We report calculated minimum direct gap and effective electron mass for 12 crystals of three elements. Calculations used r2SCAN in VASP. Structural relaxation was performed with r2SCAN+D3(BJ) before the property calculations. The mean atomic mass is not a calculated quantity. It follows directly from the chemical formula.

```
crystal          minimum direct gap (eV)  electron mass (mₑ)  mean atomic mass (u)
ZrNCl (R-3m)                         2.5                0.81                    47
CuTe2I (P2_1/c)                      1.0                0.76                   111
AlPSe4 (I222)                        1.8                0.73                    62
BiSCl (Pnma)                         2.3                0.67                    92
MoTeSe (R3m)                         1.4                0.59                   101
W2Se3S (Cm)                          1.6                0.55                   106
ZnSn3O4 (Pmm2)                       1.9                0.47                    61
ZrPtS4 (P2/m)                        1.1                0.45                    69
Hg2SO4 (P2/c)                        3.1                0.38                    71
CuC2N3 (Cmcm)                        2.5                0.37                    22
AuC2N3 (Cmcm)                        2.5                0.28                    44
Bi2Te2Se (R-3m)                      0.5                0.11                   150
```

A higher mean atomic mass is mostly accompanied by a smaller minimum direct gap. Hg2SO4 deviates from this trend: its mean atomic mass (71 u) exceeds that of ZnSn3O4 (61 u), yet its minimum direct gap (3.1 eV) is larger than that of ZnSn3O4 (1.9 eV). A further deviation occurs for BiSCl and AlPSe4. With mean atomic mass values of 92 u and 62 u, BiSCl has the higher mean atomic mass, yet its minimum direct gap (2.3 eV) is larger than that of AlPSe4 (1.8 eV). Among the listed crystals, minimum direct gap is largest for Hg2SO4 (3.1 eV) and smallest for Bi2Te2Se (0.5 eV).